## The density of states near the Fermi level, energy above the bulk and band gap of single layers

Calculations with rev-vdW-DF2 in VASP supplied the density of states near the Fermi level, energy above the bulk and band gap for the 10 single layers listed here.

\begin{tabular}{lrrr}
\hline
crystal & DOS within 0.2 eV of the Fermi level (states/eV per atom) & energy above the bulk (J/m²) & band gap (eV) \\
\hline
NbTeSe & 1.05 & 0.41 & 0.000 \\
FeBr2 & 0.94 & 0.24 & 0.000 \\
CuBr2 & 0.89 & 0.28 & 0.000 \\
NiSb2Te4 & 0.71 & 0.44 & 0.000 \\
NbBiCl & 0.56 & 0.29 & 0.000 \\
GaGeSbTe4 & 0.43 & 0.39 & 0.000 \\
NbW3SeS7 & 0.32 & 0.41 & 0.000 \\
In2BiAs & 0.31 & 0.67 & 0.000 \\
YVS6 & 0.30 & 0.39 & 0.000 \\
Si4Ge2SnC3 & 0.18 & 0.29 & 0.000 \\
\hline
\end{tabular}

Knowing the energy above the bulk of one of these crystals says little about its density of states near the Fermi level. The spread in energy above the bulk is bounded by FeBr2, at 0.24 J/m², and In2BiAs, at 0.67 J/m².